We calculated the ionisation energy, electron affinity and minimum direct gap of 11 films with (10-10) faces with HSEsol. The runs were done in VASP. The table below collects the results. Structural relaxation preceded these calculations and used PBEsol.

```
crystal           crystal structure                     film  ionisation energy (eV)  electron affinity (eV)  minimum direct gap (eV)
C(10-10)                   P6_3/mmc          8.7 Å, H-capped                   3.710                     0.8                      2.9
In3BiSb2(10-10)                   –  12 Å, Bi at the surface                   4.462                     3.5                      0.9
InSb(10-10)                       –  12 Å, Sb at the surface                   4.971                     3.8                      1.2
Si(10-10)                  P6_3/mmc         10.0 Å, H-capped                   4.993                     3.6                      1.4
SnC(10-10)                   P6_3mc          6.2 Å, H-capped                   5.180                     2.1                      3.1
In3Sb2As(10-10)                   –  12 Å, As at the surface                   5.217                     4.1                      1.1
Al6SeC3S2(10-10)               P31m                   10.4 Å                   5.305                     3.0                      2.3
In3Sb2P(10-10)                    –   12 Å, P at the surface                   5.331                     4.4                      0.9
InN(10-10)                 wurtzite                    9.2 Å                   5.772                     4.8                      1.0
ZnSe(10-10)                wurtzite                   13.8 Å                   6.329                     3.7                      2.7
ZnO(10-10)                 wurtzite                   11.2 Å                   7.036                     4.6                      2.4
```

We observe a positive trend between the ionisation energy and the electron affinity. Exceptions may occur. Al6SeC3S2(10-10) and InSb(10-10) run against this trend. Al6SeC3S2(10-10) has the higher ionisation energy (5.305 eV against 4.971 eV). Yet its electron affinity is smaller (3.0 eV against 3.8 eV).